# Crystals of space group P-4m2 that contain antimony compared by lattice parameter a, band gap and density

None of the values in this table are measured. The lattice parameter a, band gap and density of these 8 crystals of space group P-4m2 that contain antimony come from r2SCAN+rVV10 calculations carried out in VASP 6.6.1. Do not confuse the mean atomic mass with the calculated values. It is taken from the formula.

```
crystal   a (Å)  band gap (eV)  density (g/cm³)  mean atomic mass (u)
AlBiSb2    4.51           0.00              5.6                 119.9
InAlSb2    4.48           0.99              5.0                  96.3
Al5GaSb6   4.36           1.24              4.4                  77.9
GaAlSb2    4.35           0.72              4.9                  85.1
Ga2SbAs    4.16           0.28              5.5                  84.0
Al2SbP     4.10           0.87              3.5                  51.7
Ga2SbP     4.08           0.46              5.0                  73.0
Zr2CuSb3   3.92           0.00              7.7                 101.9
```

The mean band gap is 0.76 eV for the 5 crystals that contain aluminium and 0.25 eV for all the others. As a rule, the crystals with a higher density have a smaller band gap, though the rule is not strict. The tendency does not hold everywhere. Take InAlSb2 and GaAlSb2: InAlSb2 has the higher density, 5.0 g/cm³ against 4.9 g/cm³, but its band gap of 0.99 eV is larger than the 0.72 eV of GaAlSb2.